The density of states near the Fermi level, surface energy, work function and mean nearest-neighbour distance of films with (100) faces from calculation

Every value in the table below is a calculated one: GPAW was used with PBEsol to obtain the density of states near the Fermi level, surface energy, work function and mean nearest-neighbour distance of 9 films with (100) faces.

```
crystal	crystal structure	film	DOS within 0.2 eV of the Fermi level (states/eV per atom)	surface energy (J/m²)	work function (eV)	mean nearest-neighbour distance (Å)
AlFe2B2(100)	Cmmm	5.8 Å	0.8	3.29	4.832	1.97
Co2Ru(100)	C2/m	9.0 Å	1.3	3.03	4.622	2.42
CoNiCuRu(100)	I-4m2	5.3 Å	1.8	2.75	5.047	2.45
AlCu3(100)	Pmmn	6.3 Å	0.4	1.55	4.837	2.56
CeCu2Ge2(100)	I4/mmm	4.1 Å	1.9	1.53	4.040	2.52
AlCuAg(100)	I4mm	4.7 Å	0.3	1.48	4.285	2.56
YC2(100)	I4/mmm	7.2 Å	0.3	1.42	3.380	1.68
BaZn2Sn2(100)	P4/nmm	7.1 Å	0.4	0.70	3.904	2.88
CaN2(100)	I4/mmm	5.3 Å	0.6	0.66	2.588	1.61
```

As a rule, though not without exceptions, the crystals whose work function is larger also have a higher surface energy. Look at CoNiCuRu(100) and AlFe2B2(100) to see that the rule is not strict: CoNiCuRu(100) has a larger work function (5.047 eV against 4.832 eV), but a lower surface energy (2.75 J/m² against 3.29 J/m²).